## Computed density of states near the Fermi level, surface energy, mean nearest-neighbour distance and work function for a set of films with (100) faces

We compute the density of states near the Fermi level, surface energy, mean nearest-neighbour distance and work function of 12 films with (100) faces with PBEsol, using Quantum ESPRESSO 7.5, and collect the results in the table below.

```
crystal	crystal structure	film	DOS within 0.2 eV of the Fermi level (states/eV per atom)	surface energy (J/m²)	mean nearest-neighbour distance (Å)	work function (eV)
SrPd2Ge2(100)	I4/mmm	8.7 Å	0.6	1.04	2.61	3.874
CaMnSi(100)	P4/nmm	5.8 Å	0.8	1.34	2.53	3.177
NiRuSi4(100)	C2/m	12.4 Å	0.3	1.42	2.32	5.033
MgMnGe(100)	P4/nmm	3.8 Å	0.7	1.44	2.50	4.127
ScTaAl2(100)	Pmn2_1	5.7 Å	0.9	1.64	2.71	3.519
NiPtSiGe(100)	Pmn2_1	7.0 Å	0.5	1.66	2.33	4.841
Cu5Pt(100)	C2/m	10.5 Å	0.4	1.87	2.48	4.661
TiSi2(100)	Fddd	6.0 Å	0.7	2.40	2.47	4.039
MgAlB4(100)	Immm	4.6 Å	0.4	2.80	1.91	4.707
MnFe6(100)	C2/m	8.7 Å	1.1	3.09	2.39	4.407
Zr2CN(100)	P4/nmm	8.2 Å	0.3	3.24	2.20	3.043
Ta5MoC6(100)	C2/m	4.7 Å	0.7	3.71	2.15	4.333
```

A larger mean nearest-neighbour distance mostly goes with a lower surface energy in this set. One exception is Cu5Pt(100): its mean nearest-neighbour distance is larger than that of NiRuSi4(100) (2.48 Å against 2.32 Å), yet its surface energy is higher (1.87 J/m² against 1.42 J/m²).